# Elastic constant C44, maximum zone-centre phonon frequency without LO shift and elastic constant C13 of crystals that contain scandium

For 13 crystals that contain scandium we compute the elastic constant C44, maximum zone-centre phonon frequency without LO shift and elastic constant C13 with MACE-MPA-0, using MACE, and collect the results in the table below. Unlike the other columns, the mean atomic mass requires no calculation, since the formula determines it.

```
crystal,C44 (GPa),"max. phonon at Γ, no LO shift (cm⁻¹)",mean atomic mass (u),C13 (GPa)
TmSc (WC type),29.9,149,107,25.52
LaScB2Se6 (R-3),16.3,628,68,34.84
Sc2CoSn (P4/mmm),34.3,221,67,63.66
ScGaO3 (R-3c),62.9,627,33,80.32
Sc5GaN6 (P-3m1),121.0,637,32,84.39
YScBi2O6 (R3),49.4,546,65,92.78
ScVMnCo (P4mm),38.5,241,52,99.06
ScIn3O6 (R3),63.5,584,49,103.52
ScAlBi2O6 (P-6m2),76.7,697,59,106.72
YScMn2O6 (P-3m1),99.3,699,34,115.63
Sc2PdSnO6 (P-6m2),55.1,646,41,117.40
ScTaSi2O8 (I-4),65.9,843,34,128.80
ScHfTaO6 (P4_2nm),96.0,797,56,134.73
```

Among these crystals, ScHfTaO6 has the highest elastic constant C13, 134.73 GPa, and TmSc the lowest, 25.52 GPa. The table shows a general tendency for the elastic constant C13 to rise as the maximum zone-centre phonon frequency without LO shift rises. Compare LaScB2Se6 with ScVMnCo. The maximum zone-centre phonon frequency without LO shift of LaScB2Se6 is higher (628 cm⁻¹ against 241 cm⁻¹), while its elastic constant C13 is lower (34.84 GPa against 99.06 GPa). Likewise, Sc5GaN6 reaches a higher maximum zone-centre phonon frequency without LO shift than ScIn3O6 (637 cm⁻¹ versus 584 cm⁻¹) and still has a lower elastic constant C13, with 84.39 GPa against 103.52 GPa. A mean elastic constant C13 of 109.99 GPa characterizes the 8 crystals that contain oxygen, compared with 61.49 GPa for the others. Such calculations do not establish that all of these crystals can be made, and some of them have so far appeared only on paper.